This table holds net spin moment per atom and surface energy for 17 films with (001) faces that contain cobalt. The values come from PBE calculations run in GPAW.

```
crystal          crystal structure    film  net moment per atom (μB)  surface energy (J/m²)
CoNiPt(001)                   P2/m  12.8 Å                     0.990                    1.4
CoGe(001)                    P2_13   9.3 Å                     0.183                    1.3
Fe2CoNi(001)                  Cmcm   8.2 Å                     2.022                    2.0
MnFe2CoNi2(001)               P2/m   6.1 Å                     2.054                    1.9
FeCoNi(001)                   P2/m  12.3 Å                     1.671                    2.1
Al2CoNi(001)                  Cmcm   6.1 Å                     0.000                    1.7
Co2Cu(001)                    P2/m  18.5 Å                     1.137                    1.6
CoAs(001)                     Pnma   8.8 Å                     0.000                    1.1
Co3Ir2(001)                   Immm   6.5 Å                     1.302                    2.7
MnFe2Co2(001)                 C2/m  13.6 Å                     2.285                    2.5
Co3Se4(001)                   C2/m  16.1 Å                     0.154                    1.0
Co4Ir(001)                    C2/m  10.7 Å                     1.504                    2.6
CoCu2(001)                  I4/mmm  22.5 Å                     0.549                    1.5
FeCo4(001)                    Immm  12.6 Å                     1.875                    2.4
Co2Ir(001)                    C2/c   8.3 Å                     1.277                    2.2
Fe2CoRh(001)                  Cmcm   8.3 Å                     2.159                    2.0
Co(001)                        fcc  14.1 Å                     1.703                    2.5
```

Averaged over the 6 crystals that contain iron, the net spin moment per atom is 2.011 μB, against 0.800 μB for the rest. Crystals with a higher surface energy mostly have a larger net spin moment per atom as well. Co3Ir2(001) and Fe2CoRh(001) go against this. The surface energy is 2.7 J/m² for Co3Ir2(001) and 2.0 J/m² for Fe2CoRh(001), while the net spin moment per atom is 1.302 μB for Co3Ir2(001) and 2.159 μB for Fe2CoRh(001), so Co3Ir2(001) has the smaller net spin moment per atom despite its higher surface energy. Likewise, Co4Ir(001) has a higher surface energy than MnFe2CoNi2(001) (2.6 J/m² and 1.9 J/m²), but the net spin moment per atom of Co4Ir(001) is smaller, at 1.504 μB for Co4Ir(001) against 2.054 μB for MnFe2CoNi2(001).